## Calculated shear modulus, elastic constant C13, refractive index and elastic constant C12 for crystals that contain aluminium

Below you'll find shear modulus, elastic constant C13, refractive index and elastic constant C12 for 14 crystals that contain aluminium. These are calculated values. I used VASP with PBEsol.

```
crystal             shear modulus (GPa)  C13 (GPa)  long-wavelength refractive index  C12 (GPa)
AlGaCdSe4 (I-4)                      20      31.16                              2.68       24.4
Al5As3P2 (R3m)                       42      41.30                              3.00       50.1
Sc2AlInN4 (P-4m2)                    48     137.34                              2.55       83.1
LaScAl2O6 (P-3m1)                    70     154.41                              2.05      127.1
LuScAlInO6 (R3)                      76     111.27                              2.09      163.3
ScAl2GaN4 (I-4)                      78     152.28                              2.39      150.3
Y2AlGaO6 (P-6m2)                     80     147.65                              2.01      122.2
YAl2InO6 (P-3m1)                     88     146.79                              1.99      135.3
AlInO3 (R3m)                         89     132.09                              2.00      156.4
YAlInN3 (P3m1)                       95      98.33                              2.89      141.5
Al2Ga3InN6 (P-4m2)                   96     145.81                              2.43       56.9
Al2GaBN4 (I-42m)                    147     171.32                              2.29      167.0
Sc2Al2InN5 (R-3m)                   149      95.84                              2.93      128.3
Sc2Al2GaN5 (R-3m)                   161      90.36                              2.93      127.2
```

Refractive index and elastic constant C13 tend to go opposite ways. Where the refractive index is higher, the elastic constant C13 is usually lower. Compare ScAl2GaN4 with AlInO3. ScAl2GaN4 has a higher refractive index (2.39 against 2.00). Its elastic constant C13, though, is higher: 152.28 GPa against 132.09 GPa. Of these crystals, 5 contain oxygen. Their mean refractive index is 2.03, against 2.68 for the rest. For refractive index, Al5As3P2 is at the top with 3.00. YAl2InO6 is at the bottom with 1.99.